This table covers 12 crystals of space group P3m1 that contain sulfur. Their minimum direct gap, effective electron mass and effective hole mass were calculated with GLLB-SC using GPAW. All structures were first relaxed with PBE.

```
crystal     minimum direct gap (eV)  electron mass (mₑ)  hole mass (mₑ)
Pb8Te3Se4S                     1.83               0.418             1.0
ZnPbSeS                        2.21               0.875             0.8
Mg3Se2S                        5.00               0.260             0.7
CaBe2CS                        3.45               0.584             0.5
Zn3HgS4                        1.79               0.165             0.5
Zn5Hg3S8                       1.33               0.136             0.5
Zn7HgS8                        2.78               0.192             0.5
Zn2Be2SeS3                     3.37               0.268             0.4
Zn2Hg3PbS6                     1.10               0.152             0.4
Zn2CdHg3S6                     0.95               0.097             0.3
Zn6Te2Se3S                     0.85               0.115             0.3
MgHg2SeS2                      0.83               0.080             0.2
```

Between MgHg2SeS2, at 0.080 mₑ, and ZnPbSeS, at 0.875 mₑ, lie all other effective electron masses of the table. Crystals with a larger minimum direct gap tend to have a larger effective electron mass as well.

Against the trend, Mg3Se2S combines a larger minimum direct gap than ZnPbSeS (5.00 eV versus 2.21 eV) with a smaller effective electron mass (0.260 mₑ versus 0.875 mₑ). Split by whether they contain mercury, the crystals give mean effective electron masses of 0.137 mₑ for the 6 that do and 0.420 mₑ for the others. Not all of these crystals need exist outside of calculations, since calculations of this kind do not show whether they can be made.